For 10 crystals of space group P4/mmm, the density, Poisson's ratio and longitudinal speed of sound were calculated at the PET-OMAD-S level in UPET. The results are tabulated below.

```
crystal    density (g/cm³)  Poisson's ratio  longitudinal speed of sound (km/s)
CsPbICl2              4.50             0.35                               2.546
RbKBr2                3.12             0.28                               2.779
La2SbAs               6.24             0.41                               3.711
La2SeS                6.26             0.36                               3.749
ScAlIn2               6.17             0.28                               4.336
Sc2AgRh               7.12             0.34                               4.877
Ba2GaSbO6             7.04             0.23                               6.034
ZrTaC2               10.51             0.24                               6.743
MnFe                  9.13             0.27                               7.296
TiGaN2                6.39             0.25                               8.602
```

Crystals with a higher Poisson's ratio generally had a lower longitudinal speed of sound. La2SbAs and CsPbICl2 went against this trend. La2SbAs had the higher Poisson's ratio of the two (0.41 against 0.35), yet its longitudinal speed of sound was higher: 3.711 km/s against 2.546 km/s. The highest Poisson's ratio in the table belonged to La2SbAs, at 0.41, and the lowest to Ba2GaSbO6, at 0.23.